The table below collects the band gap and lattice parameter a for 7 crystals of space group I-42m that contain phosphorus, computed with PBE in SIESTA 5.4.2. Measured band gaps are usually larger than those calculated with PBE.

```
crystal  band gap (eV)   a (Å)
AlGa3P4           1.60  5.5395
Li3PS4            2.78  5.6183
Al3InP4           1.72  5.6351
Al4As3P           1.44  5.6964
Ga4As3P           0.40  5.7207
AlIn3P4           1.10  5.8704
In4As3P           0.00  6.1593
```

On the whole, band gap and lattice parameter a pull in opposite directions, in the sense that crystals whose band gap is larger mostly have a smaller lattice parameter a. One exception is Li3PS4 against AlGa3P4: Li3PS4 has the larger band gap (2.78 eV against 1.60 eV), yet its lattice parameter a is larger, 5.6183 Å against 5.5395 Å.